The numbers below are calculated, not measured. They give formation energy and volume per atom for 9 crystals that contain aluminium, from SevenNet-l3i5 runs in SevenNet. The mean atomic mass isn't a calculated result. It follows from the formula.

| crystal | structure | mean atomic mass (u) | formation energy (eV/atom) | volume per atom (Å³) |
|---|---|---|---|---|
| Al2GaBi3 | Imm2 | 125.10 | 0.058 | 33.8 |
| Ta4AlTe8 | F-43m | 136.28 | −0.370 | 27.5 |
| Al2Ga3As5 | Cm | 63.77 | −0.412 | 23.8 |
| AlWSe2S2 | Cmmm | 72.15 | −0.426 | 21.0 |
| Cs3AlF6 | Fm-3m | 53.97 | −3.189 | 20.9 |
| Al3Cu | R-3m | 36.12 | −0.061 | 15.0 |
| AlPt | CsCl type | 111.03 | −0.953 | 14.8 |
| Ti4Al2CN | P-3m1 | 33.93 | −0.995 | 13.7 |
| Al2Co | CdI2 type | 37.63 | −0.307 | 13.1 |

Of all these crystals, Al2GaBi3 has the largest volume per atom and Al2Co the smallest. The values are 33.8 Å³ and 13.1 Å³. There is a rough trend. A higher mean atomic mass mostly comes with a larger volume per atom. The trend breaks for AlPt and Al2Ga3As5. Their mean atomic masses are 111.03 u and 63.77 u, their volumes per atom 14.8 Å³ and 23.8 Å³. So AlPt has the higher mean atomic mass but a smaller volume per atom.